### Calculated distance to the site's neighbours, maximum atomic spin moment and maximum gap near the Fermi level of point defects in crystals that contain copper

For 8 point defects in crystals that contain copper, we calculated the distance to the site's neighbours, maximum atomic spin moment and maximum gap near the Fermi level with r2SCAN as implemented in VASP.

| crystal | crystal structure | defect | mean distance to neighbours (Å) | max. spin moment of an atom (μB) | max. gap near the Fermi level (eV) |
|---|---|---|---|---|---|
| SrCu2O2 | I4_1/amd | 25% N | 1.80 | 0.3 | 1.4 |
| Rb2TiCu2S4 | P4_2/mcm | 6.25% P | 2.29 | 0.2 | 1.3 |
| AlCuO2 | P6_3/mmc | Zn-doped, cell of 32 atoms | 1.97 | 0.2 | 1.2 |
| ScGaCu2O4 | P-3m1 | Hg-doped, cell of 32 atoms | 2.29 | 0.1 | 1.2 |
| CaCu2O2 | I4_1/amd | 25% Co | 1.83 | 1.9 | 1.1 |
| VMnCuO4 | Cmcm | Hf-doped, cell of 28 atoms | 1.95 | 4.4 | 0.9 |
| GaCuSe2 | I-42d | V-doped, cell of 32 atoms | 2.44 | 2.0 | 0.8 |
| Cr4AlCuSe8 | F-43m | 12.5% I | 2.74 | 3.4 | 0.5 |

SrCu2O2 with 25% N shows the largest maximum gap near the Fermi level, 1.4 eV. At the other end, Cr4AlCuSe8 with 12.5% I has the smallest maximum gap near the Fermi level, 0.5 eV. The maximum gap near the Fermi level mostly decreases as the maximum atomic spin moment increases, so a larger maximum atomic spin moment usually means a smaller maximum gap near the Fermi level.

SrCu2O2 with 25% N and Hg-doped ScGaCu2O4 run against this tendency. SrCu2O2 with 25% N has the larger maximum atomic spin moment of the two (0.3 μB against 0.1 μB), yet its maximum gap near the Fermi level is larger (1.4 eV against 1.2 eV). The 5 crystals that contain oxygen have a mean maximum gap near the Fermi level of 1.2 eV, compared with 0.9 eV for the others.